For 8 point defects in crystals that contain manganese, we calculated the change in volume per atom and distance to the site's neighbours with MACE-MPA-0 as implemented in MACE.

```
crystal,crystal structure,defect,change in volume (%),mean distance to neighbours (Å)
MnCN2,R-3m,"P-doped, cell of 32 atoms",2.81,1.66
Mn2AlB2,Cmmm,10% Mo,2.73,2.25
MnCoB4,Pmm2,"Al-doped, cell of 24 atoms",2.62,2.19
MnGa,P4/mmm,"12.5% Mo, +1.5% biaxial strain in the (001) plane",2.16,2.72
MnFeNi5Pt,P4/mmm,20% Li,2.04,2.58
MnFeNi4Pd2,Pm,25% Pt,0.23,2.64
Mn3Al10,P6_3/mmc,"Ga-doped, cell of 26 atoms",0.16,2.82
MnFe2Co,P2/m,12.5% Ni,0.11,2.48
```

A larger distance to the site's neighbours generally goes with a smaller change in volume per atom, although not in every case. MnGa with 12.5% Mo and MnFe2Co with 12.5% Ni run against this tendency. MnGa with 12.5% Mo has the larger distance to the site's neighbours of the two (2.72 Å against 2.48 Å), yet its change in volume per atom is larger (2.16 % against 0.11 %). Across the table, the distance to the site's neighbours spans from 1.66 Å for P-doped MnCN2 up to 2.82 Å for Ga-doped Mn3Al10.